Crystals of four elements: degree of spin polarisation near the Fermi level and density of states near the Fermi level

Values for degree of spin polarisation near the Fermi level and density of states near the Fermi level of 11 crystals of four elements come from LAK calculations run in VASP 6.6.1. The crystal structures used here were relaxed with r2SCAN first.

| crystal | structure | degree of spin polarisation (%) | DOS within 0.2 eV of the Fermi level (states/eV per atom) |
|---|---|---|---|
| RbV2SbO6 | I-42m | 100.00 | 0.357 |
| Ba2NbRuO6 | Fm-3m | 99.98 | 0.335 |
| Sc2Zn4FeGe2 | I4/mmm | 7.28 | 0.335 |
| InCoAgAu | F-43m | 23.37 | 0.331 |
| Sr2MnMoO6 | Fm-3m | 6.99 | 0.326 |
| Sr2MgReO6 | I4/m | 100.00 | 0.319 |
| KLaRu2O6 | I-42m | 88.59 | 0.279 |
| Ta2Nb2CrN5 | P-6m2 | 32.13 | 0.218 |
| Sr2NbRuO6 | P4/mmm | 83.60 | 0.190 |
| BaYFe2O5 | P4/mmm | 88.50 | 0.129 |
| Ti2FeRuO6 | Cm | 59.21 | 0.126 |

There is no clear relation between the degree of spin polarisation near the Fermi level and the density of states near the Fermi level in this table. KLaRu2O6 and BaYFe2O5 have nearly the same degree of spin polarisation near the Fermi level (88.59 %, 88.50 %) but clearly different density of states near the Fermi level: 0.279 states/eV per atom vs 0.129 states/eV per atom. For the 8 entries that contain oxygen, the degree of spin polarisation near the Fermi level averages 78.36 %. The remaining ones average 20.93 %.